Formation energy, effective electron mass and Debye temperature for crystals of four elements

The table lists 11 crystals of four elements. For each, it gives the formation energy, effective electron mass and Debye temperature. The values were calculated with optPBE-vdW in VASP.

| crystal | structure | formation energy (eV/atom) | electron mass (mₑ) | elastic Debye temperature (K) |
|---|---|---|---|---|
| SiBPN4 | R3 | −0.87 | 1.629 | 859 |
| Zn2GaPN4 | I-4 | −0.50 | 0.278 | 641 |
| Mg2GeSnO6 | R3 | −2.31 | 0.311 | 606 |
| KLiTa2O6 | Fm-3m | −2.84 | 0.417 | 592 |
| Sc2InCu3O6 | C2/m | −2.14 | 0.739 | 396 |
| ZnAlPSe | R3m | −0.71 | 0.140 | 368 |
| ScIn2Cu3O6 | C2/m | −1.71 | 0.600 | 358 |
| Zn3Be2Se4S | I-4m2 | −0.80 | 0.162 | 332 |
| Zn2AlAgTe4 | I-42m | −0.42 | 0.083 | 198 |
| Zn2AlAuTe4 | I-42m | −0.38 | 0.052 | 193 |
| NaZn2AlTe4 | I-42m | −0.56 | 0.122 | 171 |

The Debye temperature was highest for SiBPN4 (859 K) and lowest for NaZn2AlTe4 (171 K). A larger effective electron mass generally went with a higher Debye temperature. This was a tendency, not a strict rule. An exception appeared with Sc2InCu3O6. Its effective electron mass of 0.739 mₑ exceeded the 0.278 mₑ of Zn2GaPN4. Its Debye temperature of 396 K was nonetheless lower than that of Zn2GaPN4, which was 641 K. Among the crystals that contain tellurium, 3 in all, the Debye temperature averaged 187 K. The remaining crystals averaged 519 K.